Calculated maximum gap near the Fermi level and defect formation energy of point defects in crystals that contain aluminium

All values in the table were calculated with PBEsol in VASP and give the maximum gap near the Fermi level and defect formation energy of 14 point defects in crystals that contain aluminium.

| crystal | crystal structure | defect | max. gap near the Fermi level (eV) | defect formation energy (eV) |
|---|---|---|---|---|
| ScAl3O6 | R3 | O vacancy (site 1 of 2), cell of 39 atoms | 2.57 | 6.867 |
| Sc3AlN4 | C2/m | N vacancy (next to 1 Al and 5 Sc), cell of 31 atoms | 0.52 | 3.521 |
| AlCuO2 | P6_3/mmc | Al-on-Cu antisite, cell of 32 atoms | 0.76 | -0.485 |
| Al2Ga3P5 | R3m | P-on-Ga antisite (site 2 of 3), cell of 30 atoms | 0.73 | 2.740 |
| Al2O3 | R-3c | Li interstitial, cell of 41 atoms | 6.01 | 3.936 |
| GaAlAs2 | Cm | As vacancy (site 6 of 6), cell of 35 atoms | 0.32 | 3.208 |
| Sc3Al3WO12 | R3 | O interstitial, cell of 39 atoms | 2.67 | 2.374 |
| AlGaIn2P4 | P3m1 | Ga interstitial, cell of 33 atoms | 0.86 | 2.290 |
| Al7Te10 | R32 | Te vacancy (site 1 of 5), cell of 33 atoms | 0.82 | 2.325 |
| AlGa5As3P3 | Cm | P vacancy (site 2 of 3), cell of 35 atoms | 0.27 | 3.265 |
| Al2GaN3 | P3m1 | Li interstitial, cell of 25 atoms | 2.88 | 2.270 |
| AlGa5N6 | Cm | Al-on-Ga antisite (site 1 of 5), cell of 36 atoms | 2.14 | -1.743 |
| Al5Ga3Te4Se4 | – | Al-on-Ga antisite (next to 1 Al and 3 Se), sheet, cell of 32 atoms | 1.29 | -0.148 |
| AlGaO3 | R32 | O vacancy (site 1 of 2), cell of 39 atoms | 3.24 | 5.050 |

Across the table, the maximum gap near the Fermi level gives no clear indication of the defect formation energy. The 3 crystals that contain scandium have a mean defect formation energy of 4.254 eV, the others one of 2.064 eV. Of all entries, the O vacancy in ScAl3O6 has the highest defect formation energy and the Al-on-Ga antisite in AlGa5N6 the lowest defect formation energy, with 6.867 eV and -1.743 eV.

All defects are neutral. Their energies are given for exchange of atoms with the pure elements.